The work function and density of states near the Fermi level in this table rest on calculations with PBE in VASP 6.6.1 and cover 10 films that contain nitrogen.

| crystal | crystal structure | film | work function (eV) | DOS within 0.2 eV of the Fermi level (states/eV per atom) |
|---|---|---|---|---|
| Nb4N5(001) | I4/m | 4.3 Å | 3.247 | 0.2 |
| Zr2Nb3N5(11-20) | – | 8 Å, Zr at the surface | 3.609 | 0.7 |
| Nb3CN2(11-20) | P-6m2 | 6.0 Å | 4.000 | 0.6 |
| ZrTaCN(11-20) | R3m | 6.4 Å | 3.478 | 0.4 |
| TaFeN2(11-20) | P-6m2 | 8.8 Å | 4.002 | 0.5 |
| Zr2HfN3(100) | C2/m | 13.7 Å | 2.328 | 0.4 |
| Sr4Ca6N5(11-20) | – | 9 Å, Sr at the surface | 2.251 | 0.4 |
| Ti4NbN5(100) | I4/m | 10.2 Å | 2.982 | 0.4 |
| Nb2MoN3(10-10) | – | 8 Å, Mo at the surface | 3.773 | 0.5 |
| Hf5C2N3(100) | R-3m | 8.4 Å | 4.802 | 0.5 |

At 4.802 eV, the work function of Hf5C2N3(100) is the largest in the table. The smallest work function belongs to Sr4Ca6N5(11-20), with 2.251 eV. In most pairs of crystals, the one with the larger work function also has the higher density of states near the Fermi level. One exception involves TaFeN2(11-20) and Zr2Nb3N5(11-20). The work function of TaFeN2(11-20) (4.002 eV) exceeds that of Zr2Nb3N5(11-20) (3.609 eV), while its density of states near the Fermi level (0.5 states/eV per atom) is lower than that of Zr2Nb3N5(11-20) (0.7 states/eV per atom). A further exception involves Nb4N5(001) and Sr4Ca6N5(11-20): Nb4N5(001) has the larger work function (3.247 eV against 2.251 eV), yet its density of states near the Fermi level of 0.2 states/eV per atom is lower than the 0.4 states/eV per atom of Sr4Ca6N5(11-20). The mean work function is 4.093 eV for the 3 crystals that contain carbon and 3.170 eV for all other entries.